Crystals of two elements: calculated density of states near the Fermi level, elastic constant C33 and density

This table collects PBEsol results for the density of states near the Fermi level, elastic constant C33 and density of 10 crystals of two elements. I performed the calculations with GPAW.

| crystal | DOS within 0.2 eV of the Fermi level (states/eV per atom) | C33 (GPa) | density (g/cm³) |
|---|---|---|---|
| HfH2 (I4/mmm) | 0.169 | 180.2 | 11.764 |
| TaRh (P4/mmm) | 0.753 | 424.0 | 15.244 |
| Ta2C (CdI2 type) | 0.234 | 523.9 | 15.173 |
| Ge3Sn (P-4m2) | 0.053 | 96.1 | 5.437 |
| Ge3Pb (P-4m2) | 0.115 | 77.6 | 6.540 |
| Cr3Ge2 (P-6m2) | 0.698 | 367.1 | 7.404 |
| TaPd (P4/mmm) | 0.746 | 371.1 | 15.108 |
| WP (I4_1md) | 0.528 | 348.5 | 12.454 |
| Al6Ru (R-3) | 0.271 | 201.5 | 4.172 |
| TiAl (P4/mmm) | 0.899 | 177.7 | 3.935 |

I find the highest elastic constant C33 for Ta2C and the lowest for Ge3Pb, at 523.9 GPa and 77.6 GPa respectively. Crystals with a higher density tend to have a higher elastic constant C33 as well. An exception is found for Ge3Pb and Al6Ru: the density of Ge3Pb is higher (6.540 g/cm³ against 4.172 g/cm³), yet its elastic constant C33 is lower (77.6 GPa against 201.5 GPa). The 3 crystals that contain tantalum have a mean elastic constant C33 of 439.7 GPa, against 207.0 GPa for the rest.